Using tblite 0.8.0 at the GFN1-xTB level, the maximum shift of a host atom and outward shift of the neighbours were worked out for 16 silicon vacancies in crystals that contain germanium, as the table shows.

| crystal | crystal structure | defect | max. shift of a host atom (Å) | mean outward shift of neighbours (Å) |
|---|---|---|---|---|
| Si3Ge4C | P3m1 | Si vacancy (site 1 of 3), cell of 31 atoms | 0.2 | −0.043 |
| SiGe2Sn3 | P3m1 | Si vacancy, cell of 23 atoms | 1.7 | −0.448 |
| Si3Ge3Sn2 | Cm | Si vacancy (site 1 of 3), cell of 31 atoms | 0.8 | −0.545 |
| Si3Ge13 | Cm | Si vacancy (site 3 of 3), cell of 31 atoms | 0.1 | −0.103 |
| Si5Ge3Sn2 | Cm | Si vacancy (site 1 of 5), cell of 29 atoms | 1.8 | −0.455 |
| Si5Ge4Sn | Imm2 | Si vacancy (site 4 of 5), cell of 49 atoms | 2.3 | −0.599 |
| SiGe2Sn | Cm | Si vacancy (site 2 of 3), cell of 23 atoms | 2.3 | −0.581 |
| Si3GeSnC3 | P3m1 | Si vacancy (site 3 of 3), cell of 31 atoms | 0.3 | 0.263 |
| Si3Ge7 | R3m | Si vacancy (site 2 of 3), cell of 29 atoms | 0.2 | −0.136 |
| Si3Ge4Sn | Pmm2 | Si vacancy (site 2 of 2), cell of 31 atoms | 0.3 | −0.160 |
| Si5GeSnC5 | P3m1 | Si vacancy (site 4 of 5), cell of 35 atoms | 0.4 | 0.259 |
| Si3Ge5 | P3m1 | Si vacancy (site 1 of 3), cell of 31 atoms | 0.2 | −0.117 |
| Si4Ge7Sn | P3m1 | Si vacancy (site 3 of 4), cell of 47 atoms | 1.8 | −0.488 |
| SiGeSn | P3m1 | Si vacancy (next to 4 Sn), cell of 23 atoms | 0.7 | −0.640 |
| SiGe | R3m | Si vacancy (next to 1 Ge and 3 Si), +2.4% biaxial strain in the (0001) plane, cell of 31 atoms | 2.2 | −0.599 |
| Si2Ge | Pm | Si vacancy (site 6 of 8), cell of 23 atoms | 0.3 | 0.030 |

Among these crystals, the Si vacancy in Si3GeSnC3 had the largest outward shift of the neighbours, at 0.263 Å, and the Si vacancy in SiGeSn the smallest, at −0.640 Å. Broadly, the crystals with the larger maximum shifts of a host atom were those with the smaller outward shifts of the neighbours. One exception was the Si vacancy in Si5GeSnC5 compared with the Si vacancy in Si3Ge7. Its maximum shift of a host atom was larger, at 0.4 Å versus 0.2 Å, but its outward shift of the neighbours, at 0.259 Å, was larger than the −0.136 Å of the Si vacancy in Si3Ge7. For the 3 crystals that contain carbon, the average outward shift of the neighbours was 0.160 Å. The remaining crystals averaged −0.372 Å.